# Calculated ionisation energy, electron affinity and band gap for films with (110) faces

The table below gives the ionisation energy, electron affinity and band gap of 8 films with (110) faces, calculated with LDA in VASP. Structural relaxation was carried out separately, with PBEsol, before the present calculations were run.

```json
[
  {"crystal": "CdGeAs2(110)", "crystal structure": "I-42d", "film": "6.3 Å", "ionisation energy (eV)": 5.3, "electron affinity (eV)": 5.0, "band gap (eV)": 0.31},
  {"crystal": "GeSe2(110)", "crystal structure": "I-42d", "film": "14.3 Å", "ionisation energy (eV)": 6.3, "electron affinity (eV)": 4.9, "band gap (eV)": 1.31},
  {"crystal": "CuCl(110)", "crystal structure": "zinc blende", "film": "7.5 Å", "ionisation energy (eV)": 5.5, "electron affinity (eV)": 4.1, "band gap (eV)": 1.49},
  {"crystal": "TiC(110)", "crystal structure": "zinc blende", "film": "10.0 Å", "ionisation energy (eV)": 3.9, "electron affinity (eV)": 3.7, "band gap (eV)": 0.20},
  {"crystal": "LiGaS2(110)", "crystal structure": "Pna2_1", "film": "10.1 Å", "ionisation energy (eV)": 5.4, "electron affinity (eV)": 3.7, "band gap (eV)": 1.76},
  {"crystal": "MgO(110)", "crystal structure": "rock salt", "film": "8.9 Å", "ionisation energy (eV)": 5.0, "electron affinity (eV)": 2.9, "band gap (eV)": 2.05},
  {"crystal": "Mg3ZnO4(110)", "crystal structure": "P4/mmm", "film": "10.6 Å", "ionisation energy (eV)": 5.1, "electron affinity (eV)": 2.7, "band gap (eV)": 2.45},
  {"crystal": "SrO(110)", "crystal structure": "rock salt", "film": "9.1 Å", "ionisation energy (eV)": 3.4, "electron affinity (eV)": 1.7, "band gap (eV)": 1.65}
]
```

In terms of band gap, Mg3ZnO4(110) (2.45 eV) and TiC(110) (0.20 eV) mark the two ends of the range. There is a general tendency for the electron affinity to be smaller where the band gap is larger, although the pattern is not strict. GeSe2(110) and TiC(110) illustrate an exception: the band gap of GeSe2(110) (1.31 eV) is larger than that of TiC(110) (0.20 eV), but the electron affinity of GeSe2(110) (4.9 eV) is larger than that of TiC(110) (3.7 eV). Another exception is found in MgO(110) and SrO(110). Although MgO(110) has the larger band gap, at 2.05 eV compared with 1.65 eV, its electron affinity is larger, being 2.9 eV against 1.7 eV for SrO(110). Among the crystals that contain oxygen, 3 in all, the mean band gap comes to 2.05 eV, whereas the other entries give a mean of 1.01 eV.